Below are the density of states near the Fermi level, elastic constant C13, elastic constant C33 and elastic constant C11 for 6 crystals that contain barium. All values were calculated with PBE+D3(BJ) using CP2K 2026.2.

```
crystal           DOS within 0.2 eV of the Fermi level (states/eV per atom)  C13 (GPa)  C33 (GPa)  C11 (GPa)
BaBiS2Br (I4mm)                                                        0.23       7.57         33       53.4
BaBiSe2Br (I4mm)                                                       0.26       7.59         33       47.4
BaAlSi (P-6m2)                                                         0.47      22.43         79      124.2
BaAlGe (P-6m2)                                                         0.49      20.94         71      105.2
BaSi2 (P6/mmm)                                                         0.51      33.48        101       73.5
Ba3Si (P6_3/mcm)                                                       1.20       4.73         12       13.9
```

Looking at the density of states near the Fermi level column, the highest value belongs to Ba3Si (1.20 states/eV per atom) and the lowest to BaBiS2Br (0.23 states/eV per atom). The density of states near the Fermi level and the elastic constant C11 show no clear relation in this table. Grouping the crystals helps here: the 3 that contain silicon have a mean density of states near the Fermi level of 0.73 states/eV per atom, the rest a mean of 0.33 states/eV per atom.